We ran PBE+D3(BJ) calculations in VASP for 12 point defects in crystals that contain sulfur. The table shows the resulting maximum atomic spin moment and density of states near the Fermi level.

```
crystal,crystal structure,defect,max. spin moment of an atom (μB),DOS within 0.4 eV of the Fermi level (states/eV per atom)
ReWMo2S8,Pmm2,"Fe-doped, cell of 24 atoms",1.94,0.39
VSeS,P-6m2,"Se vacancy (site 2 of 2), cell of 35 atoms",0.76,0.53
V2W2SeS7,Pm,"Fe-doped, cell of 24 atoms",0.49,0.42
VMoTe2S2,P-6m2,12.5% Cl,0.67,0.64
TaFeS4,P-6m2,"Fe vacancy, cell of 23 atoms",0.00,0.48
TaWS4,P-6m2,"Fe-doped, cell of 24 atoms",1.41,0.48
VWS4,P-6m2,"W vacancy, cell of 23 atoms",0.66,0.59
TiWTe2S2,P-6m2,"As-doped, cell of 24 atoms",0.16,0.46
VReS4,P-6m2,25% Sb,0.42,0.42
NbVW2S8,P3m1,"S-on-W antisite (site 2 of 2), cell of 36 atoms",0.77,0.38
VMoSe3S,P3m1,"16.7% P, −1% biaxial strain in the (0001) plane",0.62,0.23
ReMo3S8,Pmm2,"Fe-doped, cell of 24 atoms",1.95,0.39
```

Plot density of states near the Fermi level against maximum atomic spin moment for these crystals. The points show no clear pattern. Of all crystals in the table, VMoTe2S2 with 12.5% Cl has the highest density of states near the Fermi level (0.64 states/eV per atom). VMoSe3S with 16.7% P has the lowest density of states near the Fermi level (0.23 states/eV per atom).